## Crystals of space group P-62m that contain silicon: lattice parameter a and maximum atomic spin moment

I ran PBE calculations in VASP for 10 crystals of space group P-62m that contain silicon, and the table collects their lattice parameter a and maximum atomic spin moment. The mean atomic mass is not a calculated result. It follows from the formula.

| crystal | a (Å) | max. spin moment of an atom (μB) | mean atomic mass (u) |
|---|---|---|---|
| Mg3VAl9Si5 | 6.90 | 0.00 | 28.17 |
| Al9FeHg3Si5 | 6.84 | 0.00 | 57.83 |
| Mg3CrAl9Si5 | 6.79 | 0.56 | 28.23 |
| Mg3MnAl9Si5 | 6.67 | 0.00 | 28.40 |
| ZrHfFe2Si2 | 6.54 | 0.84 | 72.93 |
| Mn6Ga5Si2 | 6.43 | 2.55 | 56.49 |
| PdRuSi | 6.29 | 0.27 | 78.52 |
| VPtSi | 6.28 | 1.02 | 91.37 |
| VPdSi | 6.28 | 1.10 | 61.82 |
| VNiSi | 5.97 | 0.57 | 45.91 |

In the series VNiSi 0.57 μB, VPdSi 1.10 μB, VPtSi 1.02 μB, only one element changes, moving down its group, but the maximum atomic spin moment neither rises nor falls all the way. On the whole, maximum atomic spin moment falls as lattice parameter a rises in this table, with some exceptions. One exception is Mn6Ga5Si2: its lattice parameter a is larger than that of VNiSi (6.43 Å against 5.97 Å), yet its maximum atomic spin moment is larger (2.55 μB against 0.57 μB). A further case is ZrHfFe2Si2 compared with PdRuSi. Its lattice parameter a is larger (6.54 Å versus 6.29 Å), and still the maximum atomic spin moment comes out larger for ZrHfFe2Si2, at 0.84 μB against 0.27 μB for PdRuSi. For the crystals that contain aluminium, 4 in all, the maximum atomic spin moment averages 0.14 μB. For the remaining ones it averages 1.06 μB.